Table of mean nearest-neighbour distance and density for crystals that contain arsenic

This table collects calculated mean nearest-neighbour distance and density for 12 crystals that contain arsenic. The method throughout is PET-OMAD-S, and the program is UPET. Unlike the other columns, the mean atomic mass was not calculated but simply taken from the formula.

| crystal | structure | mean atomic mass (u) | mean nearest-neighbour distance (Å) | density (g/cm³) |
|---|---|---|---|---|
| NaBeAs | P6_3/mmc | 35.64 | 2.508 | 3.2 |
| Al8As5P3 | R3m | 42.71 | 2.408 | 3.2 |
| Al2Ga2As3P | Amm2 | 56.14 | 2.411 | 4.2 |
| AlGa3SbAsP2 | R3m | 61.85 | 2.405 | 4.5 |
| Ga3AlAs4 | Cm | 66.98 | 2.451 | 4.9 |
| Al4InSb2As3 | R3m | 69.10 | 2.537 | 4.4 |
| Nb3AsP2 | C2 | 69.26 | 2.522 | 7.1 |
| MgGeSbAs | I2_12_12_1 | 73.40 | 2.551 | 4.4 |
| Sr3Zn6Sb2As4 | C2/m | 79.89 | 2.655 | 5.7 |
| AlIn2As3 | Cc | 80.23 | 2.517 | 5.1 |
| In4As3N | Pm-3m | 87.26 | 2.736 | 7.1 |
| CdHgAs4 | P222_1 | 102.11 | 2.531 | 6.8 |

The mean nearest-neighbour distance ranges from 2.405 Å for AlGa3SbAsP2 to 2.736 Å for In4As3N. Broadly, the mean nearest-neighbour distance follows the mean atomic mass: a higher mean atomic mass mostly goes with a larger mean nearest-neighbour distance. One exception is AlGa3SbAsP2. Its mean atomic mass is higher than that of NaBeAs (61.85 u against 35.64 u), yet its mean nearest-neighbour distance is smaller (2.405 Å against 2.508 Å).